Each row holds one of 10 sheets that contain molybdenum. The columns give the layer spacing and mean nearest-neighbour distance, calculated with MACE-MPA-0+D3(BJ) in MACE 0.3.16.

```
crystal,form,layer spacing (Å),mean nearest-neighbour distance (Å)
Mo4Te2SeS5,2 layers,6.594,2.471
WMo2Se6,2 layers,6.542,2.533
MoTeS,"turned 180°, S over a hollow",6.491,2.524
Mo4Se7S,2 layers,6.471,2.493
W3MoSe2S6,2 layers,6.283,2.426
WMoSe2S2,3 layers,6.270,2.445
W2MoSe2S4,2 layers,6.258,2.433
WMo3Se4S4,2 layers,6.258,2.446
W2MoSeS5,2 layers,6.182,2.418
WMo2S6,2 layers,6.121,2.405
```

Among these crystals, the layer spacing is largest for Mo4Te2SeS5 (6.594 Å). It is smallest for WMo2S6 (6.121 Å). A larger mean nearest-neighbour distance tends to go with a larger layer spacing. The rule does not hold for every pair. Against the trend, the layer spacing of WMo3Se4S4 is smaller than that of W3MoSe2S6, at 6.258 Å against 6.283 Å. This holds although the mean nearest-neighbour distance of WMo3Se4S4 is larger, at 2.446 Å against 2.426 Å. MoTeS is a further exception. Its mean nearest-neighbour distance is larger than that of Mo4Te2SeS5, at 2.524 Å against 2.471 Å. Its layer spacing is nevertheless smaller, at 6.491 Å against 6.594 Å. Among the crystals, 7 contain tungsten. Their mean layer spacing is 6.273 Å, against 6.519 Å for the rest.